## Computed gap between filled and empty levels, maximum shift of a host atom and outward shift of the neighbours for point defects in crystals that contain arsenic

Here are the gap between filled and empty levels, maximum shift of a host atom and outward shift of the neighbours of 9 point defects in crystals that contain arsenic. None of these values is taken from experiment: each comes from my own PBE calculation in GPAW 26.7.0.

| crystal | crystal structure | defect | gap between filled and empty levels (eV) | max. shift of a host atom (Å) | mean outward shift of neighbours (Å) |
|---|---|---|---|---|---|
| LiGaAsI | R3m | As vacancy, cell of 27 atoms | 0.000 | 0.690 | 0.017 |
| Al2AsP | R3m | P vacancy, cell of 27 atoms | 0.000 | 0.561 | -0.172 |
| As4Se3S3 | – | S vacancy (site 2 of 3), sheet, cell of 29 atoms | 0.663 | 0.442 | -0.086 |
| In2AsP | R3m | P vacancy (site 2 of 2), cell of 31 atoms | 0.000 | 0.377 | -0.116 |
| GaInBiAs | R3m | As-on-Bi antisite, cell of 28 atoms | 0.000 | 0.196 | -0.193 |
| Al2Ga3InAs6 | P3m1 | In-on-Al antisite (site 1 of 2), cell of 36 atoms | 0.069 | 0.140 | 0.139 |
| Al3In3As5P | P3m1 | As-on-In antisite (site 3 of 3), cell of 36 atoms | 0.543 | 0.090 | -0.001 |
| AlIn3AsP3 | Pm | P-on-As antisite, cell of 32 atoms | 0.825 | 0.072 | -0.066 |
| Al8As5P3 | Cm | As-on-P antisite (site 2 of 3), cell of 32 atoms | 1.399 | 0.070 | 0.058 |

The mean gap between filled and empty levels is 0.023 eV among the 3 crystals that contain gallium and 0.572 eV among the others. Crystals with a larger maximum shift of a host atom mostly have a smaller gap between filled and empty levels. Not every pair follows this. For the S vacancy in As4Se3S3 the maximum shift of a host atom is 0.442 Å and for the As-on-Bi antisite in GaInBiAs it is 0.196 Å, so the S vacancy in As4Se3S3 has the larger maximum shift of a host atom, yet the gap between filled and empty levels of the S vacancy in As4Se3S3, 0.663 eV, is larger than that of the As-on-Bi antisite in GaInBiAs, 0.000 eV.